**Minimum direct gap and mean nearest-neighbour distance of films that contain aluminium, calculated values**

Calculated minimum direct gap and mean nearest-neighbour distance of 15 films that contain aluminium are collected in the table. All values were obtained with PBEsol in the unnamed plane-wave code.

```
crystal            crystal structure                     film  minimum direct gap (eV)  mean nearest-neighbour distance (Å)
GaAlSb2(110)                   I-42d                    8.7 Å                     1.09                               2.6446
AlAs(110)                zinc blende                   14.1 Å                     1.33                               2.4421
AlN(001)                   rock salt                   16.2 Å                     3.42                               2.0156
AlGaIn2P4(010)                    Cm                    6.0 Å                     0.62                               2.3921
AlIn4Sb5(010)                     Cm                    9.1 Å                     0.89                               2.7529
AlInAsP(11-20)                   R3m                   16.3 Å                     1.12                               2.4432
Al4SbAs3(10-10)                    –  14 Å, Sb at the surface                     0.76                               2.4681
Al3Ga2Sb5(100)                    C2                   19.4 Å                     0.60                               2.6599
NbAlO4(010)                     Pnc2                    4.6 Å                     3.91                               1.7585
AlBN2(11-20)                       –   8 Å, Al at the surface                     2.58                               1.5937
GaAlAs2(110)                   I-42d                    6.0 Å                     0.40                               2.4418
AlGa3In2N6(10-10)               P31m                    9.9 Å                     1.22                               1.9284
Al2CuAgTe4(100)                I-42m                   15.2 Å                     0.53                               2.5627
AlIn4Sb2P3(11-20)                R3m                    6.4 Å                     0.48                               2.5371
AlP(110)                           –   12 Å, P at the surface                     1.60                               2.3435
```

Values of the mean nearest-neighbour distance lie between 1.5937 Å, for AlBN2(11-20), and 2.7529 Å, for AlIn4Sb5(010). The minimum direct gap mostly decreases as the mean nearest-neighbour distance increases. Compared with GaAlAs2(110), GaAlSb2(110) has a larger mean nearest-neighbour distance (2.6446 Å against 2.4418 Å) but a larger minimum direct gap (1.09 eV against 0.40 eV), contrary to the trend.